### Values of distance to the site's neighbours and change in volume per atom for tungsten-doped crystals

Below are 15 tungsten-doped crystals with their distance to the site's neighbours and change in volume per atom. The values come from calculations with EAM, run in LAMMPS 22 Jul 2025.

```
crystal  crystal structure                     defect  mean distance to neighbours (Å)  change in volume (%)
Cu                     fcc  W-doped, cell of 27 atoms                           2.5867                  1.04
Fe                     bcc  W-doped, cell of 32 atoms                           2.5232                  0.66
PtMo3                Pm-3n  W-doped, cell of 32 atoms                           2.9322                  0.16
Ag                     fcc  W-doped, cell of 27 atoms                           2.8779                  0.25
TiMo3                Pm-3n  W-doped, cell of 32 atoms                           2.9504                  0.07
TaAlCo2            Heusler  W-doped, cell of 32 atoms                           2.6089                 -0.05
TiPt3           Cu3Au type  W-doped, cell of 32 atoms                           2.8004                  0.27
Co                     fcc  W-doped, cell of 27 atoms                           2.5523                  1.79
FeCo             CsCl type  W-doped, cell of 32 atoms                           2.5117                  1.26
FeNi3           Cu3Au type  W-doped, cell of 32 atoms                           2.5492                  1.05
Ni                     fcc  W-doped, cell of 27 atoms                           2.5288                  1.34
ZrCo2          cubic Laves  W-doped, cell of 24 atoms                           2.5222                  2.77
TaCo2          cubic Laves  W-doped, cell of 24 atoms                           2.4931                  2.82
Pd                     fcc  W-doped, cell of 27 atoms                           2.7642                  1.07
Mo                     bcc  W-doped, cell of 32 atoms                           2.7331                  0.09
```

Where the change in volume per atom is larger, the distance to the site's neighbours is mostly smaller. This does not hold for W-doped Ag and W-doped TaAlCo2. W-doped Ag has the larger change in volume per atom of the two, 0.25 % against -0.05 %. Its distance to the site's neighbours of 2.8779 Å is larger than the 2.6089 Å of W-doped TaAlCo2. W-doped Co and W-doped Fe break the tendency too. W-doped Co has the larger change in volume per atom, 1.79 % against 0.66 %. Yet its distance to the site's neighbours is larger: 2.5523 Å against 2.5232 Å.